## Computed defect formation energy and gap between filled and empty levels: point defects in crystals that contain oxygen

Quantum ESPRESSO calculations with PBEsol give the defect formation energy and gap between filled and empty levels listed here for 9 point defects in crystals that contain oxygen.

| crystal | crystal structure | defect | defect formation energy (eV) | gap between filled and empty levels (eV) |
|---|---|---|---|---|
| ZrHfO4 | Cmmm | O interstitial, cell of 25 atoms | 1.18 | 3.615 |
| Al2GaInO6 | R3 | Ga-on-In antisite, cell of 40 atoms | −0.74 | 3.139 |
| KLiBi2O6 | R3 | Li interstitial, cell of 31 atoms | −3.24 | 0.000 |
| ZnGaTlO4 | R3m | O vacancy (next to 1 Zn), cell of 27 atoms | 2.40 | 1.218 |
| Ba2ZrTiO6 | P4mm | O interstitial, cell of 31 atoms | 1.24 | 2.523 |
| CaCdO2 | P4/mmm | Cd-on-Ca antisite, cell of 32 atoms | 4.02 | 0.288 |
| Na3Cu5O4 | Cm | O vacancy (next to 2 Cu), cell of 23 atoms | 3.80 | 0.772 |
| LiTaO3 | R3c | O interstitial, cell of 41 atoms | 1.65 | 3.158 |
| AlInCu2O4 | R-3m | Li interstitial, cell of 33 atoms | 0.03 | 0.000 |

Between the defect formation energy and the gap between filled and empty levels of these crystals no clear connection appears.

The defects carry no charge. Atoms removed or added are exchanged with the pure elements.